For 12 crystals with the wurtzite structure, lattice parameter c, mean nearest-neighbour distance and band gap were computed using PBE+D4 in VASP, and the results are collected below.

\begin{tabular}{lrrr}
\hline
crystal & c (Å) & mean nearest-neighbour distance (Å) & band gap (eV) \\
\hline
BN & 4.205 & 1.56 & 5.182 \\
AlN & 4.972 & 1.89 & 4.255 \\
SiC & 5.041 & 1.88 & 2.268 \\
AlAs & 6.578 & 2.45 & 1.742 \\
ZnSe & 6.576 & 2.45 & 1.332 \\
CdS & 6.758 & 2.54 & 1.191 \\
AlSb & 7.149 & 2.66 & 1.026 \\
CdTe & 7.558 & 2.82 & 0.751 \\
CdSe & 7.074 & 2.65 & 0.619 \\
GaAs & 6.586 & 2.45 & 0.476 \\
InN & 5.742 & 2.17 & 0.000 \\
InSb & 7.597 & 2.83 & 0.000 \\
\hline
\end{tabular}

Sorting by lattice parameter c puts the crystals roughly, but not strictly, in order of rising mean nearest-neighbour distance. Not every pair fits. SiC has 5.041 Å for the lattice parameter c and AlN has 4.972 Å, but the mean nearest-neighbour distance of SiC (1.88 Å) is smaller than that of AlN (1.89 Å). Of all entries, InSb has the largest mean nearest-neighbour distance (2.83 Å) and BN the smallest (1.56 Å). Each step down the group increases the mean nearest-neighbour distance, as the series shows: CdS 2.54 Å, CdSe 2.65 Å, CdTe 2.82 Å.